Crystals of space group P-3m1 that contain sulfur: density, band gap and lattice parameter a

Here are 8 crystals of space group P-3m1 that contain sulfur. We calculated their density, band gap and lattice parameter a with PBE, using CP2K 2026.2. Don't count the mean atomic mass as a result. It comes from the formula alone.

```
crystal,mean atomic mass (u),density (g/cm³),band gap (eV),a (Å)
Ti2InS3,51.1,4.334,0.00,3.4788
Zr2InS3,65.6,4.907,0.00,3.6827
MgZn2Se2S,57.5,4.973,0.00,3.7874
MgCd2Se2S,73.2,5.511,0.36,3.9699
Cd3Se2S,87.9,6.417,0.00,4.0038
MgPb2Se2S,104.8,6.587,0.59,4.2001
Nb4CS2N,57.7,6.975,0.00,3.3258
Hf2InS3,94.7,7.135,0.00,3.6262
```

Now compare the band gap with the lattice parameter a. A larger band gap mostly comes with a larger lattice parameter a. But look at MgCd2Se2S and Cd3Se2S. MgCd2Se2S has the larger band gap, 0.36 eV against 0.00 eV. Yet its lattice parameter a is smaller: 3.9699 Å against 4.0038 Å.